Calculations with PET-MAD-S 1.6 in UPET gave the Debye temperature, formation energy and elastic constant C12 shown here. The set covers 9 crystals of space group P3m1 that contain arsenic. The column of mean atomic mass needs no calculation. The formula fixes it.

```
crystal      elastic Debye temperature (K)  formation energy (eV/atom)  mean atomic mass (u)  C12 (GPa)
GaBAsP                                 496                     -0.0601                    47         42
CaAlAs                                 353                     -0.7271                    47         33
AlGa5As2P4                             391                     -0.3563                    54         47
AlGa2As2N                              370                     -0.3581                    55         69
Nb4As3C                                476                     -0.5530                    76         84
Ga2InAs3                               285                     -0.3967                    80         36
In4SbAs2P                              232                     -0.3088                    95         40
AlGa3Bi2As2                            245                     -0.1871                   100         36
In4Sb2AsP                              222                     -0.2584                   101         36
```

- In most cases, where the Debye temperature is higher, the mean atomic mass is lower.
- Not all pairs follow the trend. Nb4As3C has a higher Debye temperature than CaAlAs (476 K vs. 353 K). Its mean atomic mass is higher, though: 76 u vs. 47 u.
- The Debye temperature is highest for GaBAsP and lowest for In4Sb2AsP. The two values are 496 K and 222 K.

Calculations of this kind do not show whether all of these crystals can be made. Some of them exist only on paper.